### Results for crystals of two elements: Poisson's ratio and volume per atom

Each of the 10 crystals of two elements in the table was calculated with MACE-MPA-0+D3(BJ) in MACE 0.3.16, and the rows give the resulting Poisson's ratio and volume per atom.

| crystal | structure | Poisson's ratio | volume per atom (Å³) |
|---|---|---|---|
| RuAs2 | Pnnm | 0.2450 | 16.59 |
| Ga2S5 | C2/m | 0.2553 | 21.56 |
| CsF | rock salt | 0.3037 | 27.37 |
| As2Te3 | C2/m | 0.2519 | 28.23 |
| SiO2 | P3_121 | 0.0914 | 12.65 |
| CdTe | zinc blende | 0.3738 | 35.09 |
| OsAs2 | Pnnm | 0.2376 | 16.76 |
| CdS | rock salt | 0.3154 | 20.05 |
| AgH | wurtzite | 0.3761 | 10.95 |
| Sc2Se3 | R-3m | 0.2132 | 23.02 |

Between the volume per atom and the Poisson's ratio, no consistent trend can be seen here. No crystal here exceeds AgH in Poisson's ratio, which reaches 0.3761, and none falls below SiO2, which comes to 0.0914.